## Computed values for point defects in crystals that contain gold: distance to the site's neighbours, change in volume per atom and density of states near the Fermi level

Calculations with HSE06, performed in the unnamed code, provide the distance to the site's neighbours, change in volume per atom and density of states near the Fermi level of 12 point defects in crystals that contain gold, which are shown in the table.

```
crystal      crystal structure                      defect  mean distance to neighbours (Å)  change in volume (%)  DOS within 0.4 eV of the Fermi level (states/eV per atom)
CaAu2Ge2                I4/mmm  Sb-doped, cell of 25 atoms                             2.81                   2.3                                                       0.25
AuSn                 NiAs type                      25% Ga                             2.85                   1.4                                                       0.34
Cu2AuPd6Sn3               Pmmm                      25% Ga                             2.83                   1.3                                                       0.33
Zn5Au                    P-62m                    3.33% Al                             2.79                   1.1                                                       0.20
LaNiAuSn2                 Cmme  Bi-doped, cell of 30 atoms                             2.84                   0.8                                                       0.31
Au                         fcc  Hf-doped, cell of 27 atoms                             2.90                   0.7                                                       0.29
CuAu                    P4/mmm  Co-doped, cell of 32 atoms                             2.77                   0.4                                                       0.25
TiAu                    P4/nmm  Ag-doped, cell of 32 atoms                             2.98                   0.0                                                       0.38
Nb3Au2                  I4/mmm  Pt-doped, cell of 25 atoms                             3.01                  −0.4                                                       0.52
Au5Sn                      R32   W-doped, cell of 24 atoms                             2.91                  −0.4                                                       0.30
NbAu2                   P6/mmm                    5.56% Pt                             2.84                  −0.6                                                       0.25
Cu3Au               Cu3Au type  Pd-doped, cell of 32 atoms                             2.64                  −0.8                                                       0.21
```

The largest distance to the site's neighbours in the table belongs to Pt-doped Nb3Au2 (3.01 Å), while Pd-doped Cu3Au has the smallest (2.64 Å). In general, the density of states near the Fermi level is higher where the distance to the site's neighbours is larger, with some exceptions. Not every pair follows this rule. With 2.90 Å against 2.83 Å, Hf-doped Au has a larger distance to the site's neighbours than Cu2AuPd6Sn3 with 25% Ga, but its density of states near the Fermi level is lower: 0.29 states/eV per atom compared with 0.33 states/eV per atom. Averaged over the 3 crystals that contain copper, the distance to the site's neighbours is 2.75 Å. For the remaining crystals the mean is 2.88 Å.